# Computed values of elastic constant C11 and formation energy for crystals that contain magnesium

Listed below are the elastic constant C11 and formation energy of 9 crystals that contain magnesium. None of the values is taken from experiment: each was calculated with SevenNet-0, with SevenNet 0.13.0 used for the runs.

| crystal | structure | C11 (GPa) | formation energy (eV/atom) |
|---|---|---|---|
| MgHfZnSnO6 | R3 | 273 | -2.3903 |
| MgZnCdO3 | P3m1 | 238 | -1.6718 |
| MgZn2Cd3Se2S4 | P3m1 | 76 | -0.7673 |
| MgInAsSe | R3m | 67 | -0.6930 |
| Mg3As2 | P-3m1 | 85 | -0.5845 |
| MgCu2SeS2 | P3m1 | 86 | -0.5049 |
| CaMgGe | half-Heusler | 82 | -0.4847 |
| MgPd2Sn2 | P4/nmm | 50 | -0.3808 |
| MgMn2Co | F-43m | 34 | 0.2332 |

The highest formation energy in the table is found for MgMn2Co, at 0.2332 eV/atom, and the lowest formation energy for MgHfZnSnO6, at -2.3903 eV/atom. On the whole, a higher formation energy is accompanied by a lower elastic constant C11, though some exceptions occur. The trend does not hold for MgCu2SeS2 and MgZn2Cd3Se2S4: although MgCu2SeS2 has the higher formation energy of the two (-0.5049 eV/atom against -0.7673 eV/atom), its elastic constant C11 of 86 GPa is higher than the 76 GPa of MgZn2Cd3Se2S4. Likewise, the tendency is not followed by CaMgGe and MgInAsSe. For CaMgGe, a formation energy of -0.4847 eV/atom is found, against -0.6930 eV/atom for MgInAsSe, while the elastic constant C11 of CaMgGe (82 GPa) is higher than that of MgInAsSe (67 GPa).